Calculated with PBE in the unnamed code: volume per atom and density of 8 crystals of space group P6/mmm. No calculation went into the mean atomic mass. It is taken from the formula.

```
crystal,volume per atom (Å³),density (g/cm³),mean atomic mass (u)
Ba2TaS4,41.56,3.33,83.41
Mg3Te2,36.11,3.02,65.62
ScGa2AsP2,32.93,2.70,53.55
Si2Bi2S,25.91,6.49,101.24
Be3TeO2,21.05,2.45,31.11
WSi2C3,17.10,4.47,46.01
KBe5C2,13.03,1.72,13.52
Ti2NbC3,10.78,5.77,37.45
```

Volume per atom and mean atomic mass tend to rise together. A larger volume per atom usually comes with a higher mean atomic mass. The tendency does not always hold. For Mg3Te2, the volume per atom is larger than for Si2Bi2S (36.11 Å³ against 25.91 Å³), and still its mean atomic mass is lower (65.62 u against 101.24 u). Split the table into the 3 crystals that contain carbon and the rest. The mean volume per atom is 13.64 Å³ in the first group and 31.51 Å³ in the second.